Calculated maximum atomic spin moments of crystals that contain platinum

Values of maximum atomic spin moments for 7 crystals that contain platinum are given below. They were calculated with FLEUR MaX-R8.1 at the PW91 level. All structures had first been relaxed using LDA. Mean atomic masses are given from the formula and are not calculation results.

| crystal | structure | max. spin moment of an atom (μB) | mean atomic mass (u) |
|---|---|---|---|
| MnCoNiPt | Pmmm | 2.78 | 92 |
| FeCoNiPt | Pmmm | 2.84 | 92 |
| CoNiCuPt | Pmmm | 1.76 | 94 |
| FePt | P4/mmm | 2.84 | 125 |
| Co2PtIr2Ru | Pm | 1.48 | 133 |
| CoPtIr | P3m1 | 1.54 | 149 |
| NiPt2 | fluorite | 0.76 | 150 |

The maximum atomic spin moment and the mean atomic mass tend to move in opposite directions in this table. Compare FePt with MnCoNiPt. The maximum atomic spin moment is 2.84 μB for FePt and 2.78 μB for MnCoNiPt. The mean atomic mass is 125 u for FePt and 92 u for MnCoNiPt, so FePt has the higher mean atomic mass despite its larger maximum atomic spin moment.